Point defects in crystals that contain carbon, calculated defect formation energy, density of states near the Fermi level and outward shift of the neighbours

We calculated the defect formation energy, density of states near the Fermi level and outward shift of the neighbours of 9 point defects in crystals that contain carbon with r2SCAN, using the unnamed code. The results are collected in the table.

| crystal | crystal structure | defect | defect formation energy (eV) | DOS within 0.4 eV of the Fermi level (states/eV per atom) | mean outward shift of neighbours (Å) |
|---|---|---|---|---|---|
| Si5GeSnC | Cm | Si vacancy (site 4 of 5), cell of 31 atoms | 0.68 | 0.154 | −0.49 |
| SiGe2C | P3m1 | Ge vacancy (next to 3 Ge and 1 Si), cell of 31 atoms | −0.41 | 0.136 | −0.41 |
| Nb3AlC2 | P6_3/mmc | Nb vacancy (3-fold site), cell of 47 atoms | 3.86 | 0.284 | 0.00 |
| ZrHfC2 | R-3m | Zr-on-Hf antisite, +1% biaxial strain in the (0001) plane, cell of 32 atoms | 0.13 | 0.135 | 0.01 |
| Zr6CN3 | R3 | N vacancy (site 1 of 3), cell of 29 atoms | 3.87 | 0.577 | 0.07 |
| Ti6CN5 | C2/m | Ti vacancy (next to 2 C and 4 N), cell of 23 atoms | 4.63 | 0.315 | 0.07 |
| Nb3CN2 | P-6m2 | Nb vacancy (next to 3 C and 3 N), cell of 23 atoms | 4.22 | 0.313 | 0.12 |
| Zr3CN | R3c | Zr vacancy, cell of 29 atoms | 4.30 | 0.550 | 0.18 |
| Nb2Si3C5 | P3m1 | C vacancy (site 1 of 5), cell of 39 atoms | 2.38 | 0.305 | 0.22 |

In most cases, the crystals with the higher defect formation energy also showed the higher density of states near the Fermi level. The Ti vacancy in Ti6CN5 and the N vacancy in Zr6CN3 went against the tendency. The defect formation energy was higher for the Ti vacancy in Ti6CN5 (4.63 eV) than for the N vacancy in Zr6CN3 (3.87 eV), while the density of states near the Fermi level of the Ti vacancy in Ti6CN5 (0.315 states/eV per atom) was lower than that of the N vacancy in Zr6CN3 (0.577 states/eV per atom).

Of the crystals in the table, the N vacancy in Zr6CN3 had the highest density of states near the Fermi level (0.577 states/eV per atom) and the Zr-on-Hf antisite in ZrHfC2 the lowest density of states near the Fermi level (0.135 states/eV per atom). With almost equal defect formation energies (4.22 eV and 4.30 eV), the Nb vacancy in Nb3CN2 and the Zr vacancy in Zr3CN still came out with clearly different densities of states near the Fermi level, 0.313 states/eV per atom and 0.550 states/eV per atom. For the 4 crystals that contain nitrogen, the mean density of states near the Fermi level came to 0.439 states/eV per atom, compared with 0.203 states/eV per atom for the others.

The defects were neutral, and their energies are for atoms exchanged with the pure elements.